Calculated surface energy and mean nearest-neighbour distance of films with (100) faces

Using PBEsol as implemented in VASP, we computed the surface energy and mean nearest-neighbour distance of 13 films with (100) faces. The table below summarizes these values.

```
crystal          crystal structure    film  surface energy (J/m²)  mean nearest-neighbour distance (Å)
MgZnCdO3(100)                 Imm2  10.0 Å                   1.07                                1.975
AlGa2As2N(100)                Imm2   7.4 Å                   0.66                                2.163
FeNi(100)                     Pmmn   3.8 Å                   2.65                                2.355
Co3Pd(100)                    Imm2   5.1 Å                   2.48                                2.383
Ti2CoAuGe2(100)             Pmn2_1   5.7 Å                   1.87                                2.444
TiSi2(100)                    Cmcm   5.3 Å                   2.31                                2.500
WMo5(100)                     P2/m   5.4 Å                   3.45                                2.516
Fe2PdPt(100)                I4/mmm   7.6 Å                   2.34                                2.591
LaTiSi2(100)                Pmn2_1   5.6 Å                   1.25                                2.604
CuPd3(100)                  I4/mmm   7.6 Å                   1.89                                2.636
IrRe3(100)                  I4/mmm   5.8 Å                   4.06                                2.651
Pd2Pt3(100)                   C2/m   8.0 Å                   1.89                                2.670
AlCuAg(100)                   C2/m   6.6 Å                   1.25                                2.693
```

The surface energy does not follow the mean nearest-neighbour distance in any evident way across this set. CuPd3(100) and IrRe3(100) have nearly the same mean nearest-neighbour distance (2.636 Å and 2.651 Å), but their surface energy differs clearly, at 1.89 J/m² and 4.06 J/m².